## Table of Debye temperature, Young's modulus and Poisson's ratio for crystals that contain aluminium

The table lists Debye temperature, Young's modulus and Poisson's ratio for 9 crystals that contain aluminium, all calculated at the PBEsol level with VASP.

```
crystal             elastic Debye temperature (K)  Young's modulus (GPa)  Poisson's ratio
HfAl3 (Cu3Au type)                         423.01                    172            0.242
AlGaInAs3 (Cm)                             306.16                     90            0.270
Al4SbAs2P (P-42m)                          371.92                     95            0.273
AlGaIn2Sb4 (Pmm2)                          219.77                     60            0.276
AlFeMo (I4mm)                              544.59                    291            0.277
LiAl2Ru (Heusler)                          503.40                    168            0.287
AlCuS2 (Pmn2_1)                            378.75                     84            0.331
Al3NiAg2 (P4/mmm)                          337.58                    111            0.352
Al2CuAu (P2/m)                             268.26                     93            0.372
```

Broadly, where the Young's modulus is higher, the Debye temperature is higher too. Not every pair fits. Al3NiAg2 has 111 GPa for the Young's modulus and AlCuS2 has 84 GPa, but the Debye temperature of Al3NiAg2 (337.58 K) is lower than that of AlCuS2 (378.75 K). The Young's modulus ranges from 60 GPa for AlGaIn2Sb4 to 291 GPa for AlFeMo.